Listed here are 10 crystals of 5 elements with their bulk modulus, longitudinal speed of sound and mean nearest-neighbour distance. These are calculated values, obtained with MACE-MPA-0 in MACE, not measurements.

```
crystal        structure  bulk modulus (GPa)  longitudinal speed of sound (km/s)  mean nearest-neighbour distance (Å)
MnIn2AgSeS3           Cm               44.29                               3.585                               2.4789
Cu2HgSnSe2S2        Fmm2               53.89                               3.644                               2.4127
CdCu2SiSeS3           Cm               65.04                               4.663                               2.2762
Rb2KTa2NbO9         P3m1               98.60                               4.719                               2.1113
Al2In2CdHgO8          Pm              139.98                               5.305                               2.0201
BaSrZnTeO6         F-43m              108.23                               5.320                               2.1645
AlGaInAsP2            Cm               73.33                               5.380                               2.4338
MgZnCd2Sn4O12         R3              133.66                               5.486                               2.0895
Al2Ga3InP3N3        P31m               87.77                               5.790                               2.0794
BaSrTiSnO6          Pmmm              148.60                               6.642                               2.1722
```

The mean nearest-neighbour distance ranges from 2.0201 Å for Al2In2CdHgO8 to 2.4789 Å for MnIn2AgSeS3. Broadly, the bulk modulus moves against the mean nearest-neighbour distance: a larger mean nearest-neighbour distance mostly goes with a lower bulk modulus.

One exception is BaSrTiSnO6. Its mean nearest-neighbour distance is larger than that of Al2Ga3InP3N3 (2.1722 Å against 2.0794 Å), yet its bulk modulus is higher (148.60 GPa against 87.77 GPa). MgZnCd2Sn4O12 and Al2Ga3InP3N3 have nearly the same mean nearest-neighbour distance (2.0895 Å and 2.0794 Å), but clearly different bulk moduli: 133.66 GPa and 87.77 GPa.